Calculated elastic constant C44, bulk modulus, density and elastic constant C33 of crystals of space group I4/mcm

We computed the elastic constant C44, bulk modulus, density and elastic constant C33 of 7 crystals of space group I4/mcm at the PET-OMAD-S level in UPET 0.3.1, and the table gathers the values.

| crystal | C44 (GPa) | bulk modulus (GPa) | density (g/cm³) | C33 (GPa) |
|---|---|---|---|---|
| Ta2Rh | 59 | 218.7 | 15.46 | 355 |
| Hf2Si | 90 | 125.2 | 11.70 | 203 |
| Ti5AlSb2 | 45 | 115.9 | 6.10 | 195 |
| NaHF2 | 10 | 37.2 | 2.60 | 60 |
| InTlTe2 | 13 | 23.7 | 7.56 | 54 |
| KHF2 | 10 | 27.9 | 2.43 | 47 |
| Sr5Ge3H | 25 | 32.5 | 4.36 | 47 |

The 3 crystals that contain hydrogen have a mean elastic constant C44 of 15 GPa, compared with 52 GPa for the rest. Broadly, where the density is higher, the elastic constant C44 is higher too. One exception is given by Ta2Rh and Hf2Si: the density is higher for Ta2Rh (15.46 g/cm³) than for Hf2Si (11.70 g/cm³), while the elastic constant C44 is lower for Ta2Rh (59 GPa) than for Hf2Si (90 GPa).